## Point defects in crystals that contain silicon: distance to the site's neighbours and maximum gap near the Fermi level

The table lists the distance to the site's neighbours and maximum gap near the Fermi level of 14 point defects in crystals that contain silicon. All values were calculated with PBEsol in the unnamed plane-wave code.

```
crystal      crystal structure                      defect  mean distance to neighbours (Å)  max. gap near the Fermi level (eV)
CdCuAgSiTe4                I-4                      20% Pb                            3.064                                0.23
SrSiO3        cubic perovskite  Ge-doped, cell of 40 atoms                            1.894                                2.37
MgCu2SiSe4              Pmn2_1  Ge-doped, cell of 32 atoms                            2.396                                0.63
BaCuSi2P3               P2_1/m  Pb-doped, cell of 28 atoms                            2.629                                0.20
Si4SnC5                     Cm  Al-doped, cell of 50 atoms                            2.018                                0.88
Si3GeSn2N8                  Pm  Hf-doped, cell of 28 atoms                            1.996                                2.06
Si3N4                   P6_3/m                    8.33% Pb                            2.048                                2.51
SiGe3O8                     C2                    16.7% Bi                            2.111                                2.77
SiSn6O8                  F-43m   V-doped, cell of 60 atoms                            1.735                                1.22
Sr3SiO                    Pnma   P-doped, cell of 40 atoms                            2.780                                0.44
Ti2Pt2SiGe               P-4m2  Co-doped, cell of 24 atoms                            2.423                                0.85
SiGe5N8                    I-4   O-doped, cell of 28 atoms                            1.928                                1.46
SiC                        R3m                    3.57% In                            2.115                                1.37
HfSiC2                    P3m1   P-doped, cell of 36 atoms                            2.410                                1.00
```

The maximum gap near the Fermi level is largest for SiGe3O8 with 16.7% Bi (2.77 eV) and smallest for Pb-doped BaCuSi2P3 (0.20 eV). The distance to the site's neighbours and the maximum gap near the Fermi level tend to move in opposite directions. A larger distance to the site's neighbours mostly goes with a smaller maximum gap near the Fermi level.

One exception is SiGe3O8 with 16.7% Bi. It has a larger distance to the site's neighbours than V-doped SiSn6O8 (2.111 Å against 1.735 Å), but a larger maximum gap near the Fermi level (2.77 eV against 1.22 eV). Compare also Si3N4 with 8.33% Pb with O-doped SiGe5N8. Si3N4 with 8.33% Pb has the larger distance to the site's neighbours of the two (2.048 Å and 1.928 Å). Even so, the maximum gap near the Fermi level of Si3N4 with 8.33% Pb is larger: 2.51 eV, against 1.46 eV for O-doped SiGe5N8. Mean maximum gap near the Fermi level of the 3 crystals that contain copper: 0.35 eV. Mean maximum gap near the Fermi level of the others: 1.54 eV.